# Comparing density and mean nearest-neighbour distance among crystals of three elements

Here we look at 6 crystals of three elements. Their density and mean nearest-neighbour distance, as listed below, are results of calculations with HSE03, performed in the unnamed code. The column of mean atomic masses requires no calculation of this kind, since it is determined by the formula alone.

```
crystal  structure  density (g/cm³)  mean nearest-neighbour distance (Å)  mean atomic mass (u)
ZnSiP2       I-42d              3.4                                2.287                 38.85
CuSiP2       I-42d              3.6                                2.263                 38.39
Si4GeC3      P-43m              3.6                                1.993                 27.63
SiSnP2       I-42d              4.0                                2.401                 52.19
KCu4S3      P4/mmm              4.6                                2.462                 48.68
Al2SbAs     P4/mmm              5.0                                2.753                 62.66
```

Among these crystals, the mean nearest-neighbour distance is largest for Al2SbAs and smallest for Si4GeC3, with values of 2.753 Å and 1.993 Å respectively. The table suggests a connection between mean nearest-neighbour distance and mean atomic mass. Crystals with a larger mean nearest-neighbour distance usually show a higher mean atomic mass as well. Not every crystal fits this picture. For KCu4S3 the mean nearest-neighbour distance is 2.462 Å, which is larger than the 2.401 Å of SiSnP2, but for SiSnP2 the mean atomic mass is 52.19 u, and that of KCu4S3, 48.68 u, is lower.